Computed ionisation energy, band gap and electron affinity of sheets that contain selenium

The table below lists ionisation energy, band gap and electron affinity for 16 sheets that contain selenium. These are calculated values, obtained with PBE using GPAW with local orbitals.

| crystal | ionisation energy (eV) | band gap (eV) | electron affinity (eV) |
|---|---|---|---|
| ZrSnSe2S2 | 6.2 | 0.000 | 6.2 |
| Zr4Se7S | 5.6 | 0.406 | 5.2 |
| Sn3TeSe3S2 | 5.3 | 0.169 | 5.1 |
| Sc4Te2Se3S | 5.5 | 0.498 | 5.0 |
| Bi2As2TeSe3S2 | 5.2 | 0.391 | 4.9 |
| BiSb3Se6 | 5.4 | 0.612 | 4.8 |
| Sb4Te2Se3S | 5.0 | 0.520 | 4.5 |
| In6TeSe3S2 | 5.7 | 1.484 | 4.2 |
| MoSe2 | 5.3 | 1.420 | 3.9 |
| MoTeSe | 5.0 | 1.122 | 3.9 |
| Mo3Te2Se4 | 5.0 | 1.270 | 3.8 |
| Ga6TeSe3S2 | 5.5 | 1.956 | 3.6 |
| WMoTe2Se2 | 4.8 | 1.220 | 3.6 |
| Al6TeSe3S2 | 5.6 | 1.993 | 3.6 |
| WTeSe | 4.7 | 1.178 | 3.5 |
| GeSe | 4.6 | 1.151 | 3.4 |

Looking at the band gap, the range runs from 0.000 eV for ZrSnSe2S2 up to 1.993 eV for Al6TeSe3S2. In most cases, a crystal whose band gap is larger has an electron affinity that is smaller. In6TeSe3S2 goes against this. Its band gap is larger than that of GeSe (1.484 eV against 1.151 eV), yet its electron affinity is larger (4.2 eV against 3.4 eV).